# Values of density of states near the Fermi level, maximum atomic spin moment and defect formation energy across point defects in crystals that contain cobalt

The table lists the density of states near the Fermi level, maximum atomic spin moment and defect formation energy of 8 point defects in crystals that contain cobalt, calculated with PBEsol in VASP 6.6.1.

```
crystal     crystal structure                                                       defect  DOS within 0.4 eV of the Fermi level (states/eV per atom)  max. spin moment of an atom (μB)  defect formation energy (eV)
Al9Co7                  Pm-3m  Co-on-Al antisite (next to 8 Al and 6 Co), cell of 32 atoms                                                       0.52                               0.1                         -2.80
FeCoNi                   I4mm                          Co-on-Fe antisite, cell of 27 atoms                                                       1.12                               2.5                         -0.04
MnCoSb6                  C2/m                                 Mn vacancy, cell of 31 atoms                                                       0.49                               2.3                          1.15
HfCoNiSi2               I-4m2                          Si-on-Co antisite, cell of 25 atoms                                                       0.56                               0.2                          1.49
FeCo                     Cmmm                                 Fe vacancy, cell of 31 atoms                                                       0.97                               2.6                          1.94
TiTa2NbCo8               P3m1                   Co vacancy (site 3 of 4), cell of 35 atoms                                                       1.41                               0.8                          2.22
MnGaCo2               Heusler                                 Mn vacancy, cell of 31 atoms                                                       0.93                               2.7                          2.59
AlFeCo2               Heusler                                 Al vacancy, cell of 31 atoms                                                       0.49                               2.7                          3.52
```

A higher defect formation energy mostly goes with a larger maximum atomic spin moment. The Si-on-Co antisite in HfCoNiSi2 departs from this trend: its defect formation energy of 1.49 eV exceeds the -0.04 eV of the Co-on-Fe antisite in FeCoNi, yet its maximum atomic spin moment of 0.2 μB is smaller than the 2.5 μB of the Co-on-Fe antisite in FeCoNi. At the extremes of defect formation energy lie the Al vacancy in AlFeCo2, with 3.52 eV, and the Co-on-Al antisite in Al9Co7, with -2.80 eV.